The Young's modulus, bulk modulus and longitudinal speed of sound of 21 crystals of four elements are listed in the table below. All values were calculated at the MACE-MPA-0 level with MACE.

```
crystal      structure  Young's modulus (GPa)  bulk modulus (GPa)  longitudinal speed of sound (km/s)
BaSrPb2O6        Fm-3m                  139.6                 104                                4.83
TaNbAl12Mo2       Pmmm                  249.2                 159                                7.32
LiScPb2O6        P-31m                  155.2                 123                                5.34
PtIr7SiGe7          Cm                  185.3                 172                                4.42
MnCoIrGe         F-43m                  132.7                 221                                4.88
MnCoNiPt          Pmmm                  268.6                 198                                5.34
Zr2Hf2NbO10       R-3m                  255.3                 251                                6.91
MnFe2Ni7Pd2       Pmm2                  231.2                 185                                5.81
Mg3BiAs2P        P-6m2                   28.0                  42                                3.90
Zn2SiGeN4           Pc                  254.9                 180                                7.70
TiCo6SiGe5        P6mm                  236.0                 191                                6.32
NaGa2AgTe4         I-4                   24.9                  28                                2.90
MgZnRh4O8        F-43m                  112.4                 161                                5.77
TaAlCoRh          P4mm                  225.7                 219                                5.48
YMn6Ge4Sn2       P-6m2                  164.2                  85                                4.85
NaScZr2O6        Fm-3m                  183.2                 157                                7.88
ZrHf2NbO8           P2                  103.9                 146                                5.48
Y2Sc2InN5           P1                  288.2                 173                                7.59
ZrHfNbN3          I4mm                  302.1                 280                                6.73
AlGa4As4P        I-4m2                   94.7                  72                                5.15
Ti2AlGaO6           R3                  181.4                 180                                7.57
```

A tendency for the bulk modulus to be higher in crystals whose Young's modulus is higher can be seen in the table. This tendency does not hold for TaNbAl12Mo2 and MnCoIrGe. Although TaNbAl12Mo2 has the higher Young's modulus of the two (249.2 GPa against 132.7 GPa), its bulk modulus, 159 GPa, is lower than that of MnCoIrGe, 221 GPa. When the crystals are grouped, the 3 that contain hafnium show a mean bulk modulus of 226 GPa, while the remainder show 147 GPa.